The table lists maximum atomic spin moments for 9 crystals that contain chlorine, calculated with r2SCAN in the unnamed plane-wave code. All geometries come from a prior relaxation with PBEsol. The mean atomic mass is derived from the composition alone, not from the calculations.

| crystal | structure | max. spin moment of an atom (μB) | mean atomic mass (u) |
|---|---|---|---|
| CsNiCl3 | P6_3/mmc | 1.582 | 59.59 |
| RbFeCl4 | P4/mmm | 3.821 | 47.19 |
| Na2MnCl4 | Pbam | 4.404 | 34.67 |
| Cs4MoPbCl12 | R-3m | 1.303 | 70.01 |
| Mn2PCl | Cm | 3.576 | 44.08 |
| CsCrCl3 | C2/m | 3.405 | 58.25 |
| NbVAs2Cl2 | P2/m | 1.878 | 60.77 |
| Cs2CrFeCl6 | C2/m | 3.417 | 58.64 |
| Rb4MoPbCl12 | R-3m | 1.345 | 59.47 |

A larger maximum atomic spin moment tends to go with a lower mean atomic mass in this set. Counterexample: NbVAs2Cl2, maximum atomic spin moment 1.878 μB, mean atomic mass 60.77 u, against Rb4MoPbCl12, maximum atomic spin moment 1.345 μB, mean atomic mass 59.47 u. The maximum atomic spin moment is larger for NbVAs2Cl2, the mean atomic mass higher. The maximum atomic spin moment is largest for Na2MnCl4 at 4.404 μB and smallest for Cs4MoPbCl12 at 1.303 μB.

Not all of these crystals need be possible to make. Calculations like these cannot tell, and some of the crystals exist only on paper.